# Calculated electron affinity, ionisation energy and band gap for films with (100) faces that contain oxygen

The table below lists the electron affinity, ionisation energy and band gap of 9 films with (100) faces that contain oxygen, all calculated with HSE06@PBE in GPAW. These runs used structures relaxed previously with PBEsol.

```
crystal         crystal structure                     film  electron affinity (eV)  ionisation energy (eV)  band gap (eV)
GaNO4(100)                    I-4                    6.8 Å                     4.0                   8.546            4.5
HfGeO4(100)                 I-4m2                    5.7 Å                     3.4                   7.695            4.3
Ga3InO6(100)                    –  12 Å, In at the surface                     4.2                   7.883            3.7
Ca2SnO4(100)                 Pbam                    8.6 Å                     3.7                   6.923            3.2
RbNaLi2O2(100)             Pmn2_1                    5.2 Å                     1.2                   3.936            2.7
Hf2SO3(100)                     –   10 Å, S at the surface                     4.6                   7.214            2.6
Bi2SO2(100)                I4/mmm                    7.6 Å                     3.1                   5.487            2.4
GeSnO4(100)                  Cmmm                   12.9 Å                     7.0                   9.336            2.3
Ca4SbPO(100)                 I4mm                    9.1 Å                     2.2                   2.873            0.7
```

- There is a general tendency in the table for a larger electron affinity to go with a higher ionisation energy, although it does not hold for every pair.
- Compare Hf2SO3(100) and GaNO4(100). Although Hf2SO3(100) has the larger electron affinity (4.6 eV, with 4.0 eV for GaNO4(100)), its ionisation energy is lower, at 7.214 eV against 8.546 eV.
- The electron affinity is largest for GeSnO4(100) (7.0 eV) and smallest for RbNaLi2O2(100) (1.2 eV).